Table of effective electron mass and density: crystals that contain nitrogen

For this table we calculated the effective electron mass and density of 15 crystals that contain nitrogen, using rVV10 as implemented in the unnamed code. Keep in mind that the mean atomic mass comes from the chemical formula, not from the calculations.

```
crystal                mean atomic mass (u)  electron mass (mₑ)  density (g/cm³)
Pb4NClF4 (Cm)                          95.4               0.697            7.090
HgH4C3NCl2 (P-1)                       29.6               1.527            3.556
ZnH10C10I4N2 (P2_1/c)                  27.1               4.356            2.845
AlB2AsN2 (Cm)                          25.3               0.483            2.892
AlGaBN3 (Amm2)                         24.9               0.339            3.358
Al2GaB3N6 (P-6m2)                      20.0               0.809            2.595
Na2C2SN2O (Pm)                         18.3               0.757            1.804
ScB2N3 (Fmm2)                          18.1               0.558            2.937
PtH12C12N2Cl4 (P-1)                    16.8               0.917            2.416
AlBN2 (Pmma)                           16.5               0.478            2.265
AlB2N3 (Fmm2)                          15.1               0.650            2.396
AlB3N4 (Imm2)                          14.4               0.920            2.323
PdH12C12N2Cl4 (P-1)                    14.0               1.021            2.016
H4CSN2 (Pmc2_1)                         9.5               2.224            1.480
H4C4NO (C2/c)                           8.2               2.158            1.508
```

As a rule of thumb for this set, the higher the density, the higher the mean atomic mass, with some exceptions. One exception is AlB2N3. Its density is higher than that of Na2C2SN2O (2.396 g/cm³ against 1.804 g/cm³), yet its mean atomic mass is lower (15.1 u against 18.3 u). For Na2C2SN2O, the volume per atom is 16.811 Å³, compared with 10.466 Å³ for AlB2N3. This extra room more than makes up for the heavier atoms, so Na2C2SN2O ends up the less dense crystal. AlGaBN3 and ZnH10C10I4N2 also go against the tendency: AlGaBN3 has the higher density of the two (3.358 g/cm³ against 2.845 g/cm³), yet its mean atomic mass is lower (24.9 u against 27.1 u). Even with heavier atoms, ZnH10C10I4N2 is less dense than AlGaBN3, since its volume per atom of 15.804 Å³ is larger than the 12.323 Å³ of AlGaBN3.